Values for gap between filled and empty levels, outward shift of the neighbours and maximum shift of a host atom of 12 point defects in crystals that contain zinc come from PBEsol calculations run in VASP.

```
crystal      crystal structure                                                                                               defect  gap between filled and empty levels (eV)  mean outward shift of neighbours (Å)  max. shift of a host atom (Å)
Mg4ZnO5                   R-3m                                                                  Mg-on-Zn antisite, cell of 40 atoms                                     3.572                                −0.023                           0.02
Cu2ZnSnS4                  I-4                                                                  Cu-on-Zn antisite, cell of 32 atoms                                     0.000                                −0.054                           0.06
ZnSnN2                     R3m                                                  N vacancy (next to 1 Sn and 3 Zn), cell of 27 atoms                                     0.000                                 0.177                           0.36
Zn6TeSe4S                 P3m1                                                           Se vacancy (site 3 of 4), cell of 35 atoms                                     0.433                                −0.284                           0.71
MgZnO2                    R-3m                                                                  Mg-on-Zn antisite, cell of 28 atoms                                     2.698                                −0.024                           0.02
ZnCdTe2                    R3m  Cd-on-Te antisite (next to 3 Cd and 1 Zn), −3% biaxial strain in the (0001) plane, cell of 28 atoms                                     0.411                                −0.196                           0.68
MgZnGe2Sb4                 I-4                                                           Ge vacancy (site 2 of 2), cell of 31 atoms                                     0.000                                −0.588                           0.62
MgZn4CdO6                 P3m1                                                            O vacancy (site 3 of 6), cell of 35 atoms                                     0.596                                −0.208                           0.33
ZnTe                     I-4m2                                Zn vacancy, +1.5% biaxial strain in the (001) plane, cell of 31 atoms                                     0.000                                −0.183                           0.18
Zn3TeSeS                  P3m1                                                                  Zn-on-Te antisite, cell of 24 atoms                                     0.040                                −0.062                           0.10
MgZn3O4                  Pm-3m                                                           O vacancy (next to 6 Zn), cell of 31 atoms                                     1.570                                −0.082                           0.08
Zn3Hg2Se3S2                R3m                                                  Hg vacancy (next to 1 S and 3 Se), cell of 29 atoms                                     0.000                                −0.354                           0.43
```

The N vacancy in ZnSnN2 tops the table in outward shift of the neighbours with 0.177 Å, while the Ge vacancy in MgZnGe2Sb4 sits at the bottom with −0.588 Å. The outward shift of the neighbours and the maximum shift of a host atom tend to move in opposite directions: larger outward shift of the neighbours, smaller maximum shift of a host atom. One exception is the N vacancy in ZnSnN2. Its outward shift of the neighbours is larger than that of the O vacancy in MgZn3O4 (0.177 Å vs −0.082 Å), but its maximum shift of a host atom is larger (0.36 Å vs 0.08 Å).